For each of 17 films that contain gallium, the ionisation energy, electron affinity and band gap were calculated with rSCAN using GPAW 26.7.0 and are given in the table below. The geometries used here come from an earlier relaxation with PBEsol.

| crystal | crystal structure | film | ionisation energy (eV) | electron affinity (eV) | band gap (eV) |
|---|---|---|---|---|---|
| Ga2O3(0001) | R-3c | 9.0 Å | 7.41 | 3.8 | 3.6 |
| AlGaO3(100) | C2/m | 5.8 Å | 7.27 | 3.4 | 3.8 |
| GaInS3(010) | Cc | 6.7 Å | 6.74 | 4.7 | 2.0 |
| GaInO3(0001) | R-3 | 18.8 Å | 6.56 | 4.2 | 2.3 |
| GaAlP2(100) | Pmn2_1 | 3.8 Å | 6.20 | 3.8 | 2.4 |
| AlGa2AsP2(11-20) | P3m1 | 7.8 Å | 5.69 | 4.2 | 1.5 |
| GaP(110) | zinc blende | 11.6 Å | 5.66 | 4.3 | 1.4 |
| GaInP2(11-20) | R3m | 8.0 Å | 5.62 | 4.0 | 1.6 |
| GaCuSe2(110) | I-42d | 5.9 Å | 5.55 | 4.8 | 0.8 |
| AlGa2As3(100) | Imm2 | 10.1 Å | 5.39 | 4.3 | 1.0 |
| Ga4Sb2AsP(010) | Cm | 4.1 Å | 5.34 | 3.8 | 1.6 |
| GaAs(10-10) | wurtzite | 6.9 Å | 5.27 | 3.9 | 1.4 |
| AlGa3SbAs3(010) | Cm | 8.2 Å | 5.24 | 4.1 | 1.2 |
| GaInCu2O4(10-10) | P-3m1 | 8.2 Å | 5.10 | 4.5 | 0.6 |
| GaAlN2(11-20) | R-3m | 8.8 Å | 4.92 | 4.2 | 0.7 |
| ScGa2InN4(010) | – | 12 Å, Sc at the surface | 3.69 | 2.4 | 1.3 |
| YGa2InN4(010) | – | 12 Å, Y at the surface | 3.13 | 2.2 | 0.9 |

Sorting by ionisation energy shows a tendency: a higher ionisation energy is usually paired with a larger band gap. The tendency does not hold for GaCuSe2(110) and ScGa2InN4(010). Although GaCuSe2(110) has the higher ionisation energy, 5.55 eV against 3.69 eV, its band gap of 0.8 eV is smaller than the 1.3 eV of ScGa2InN4(010). Mean band gap: 2.6 eV for the 4 crystals that contain oxygen, 1.4 eV for the rest.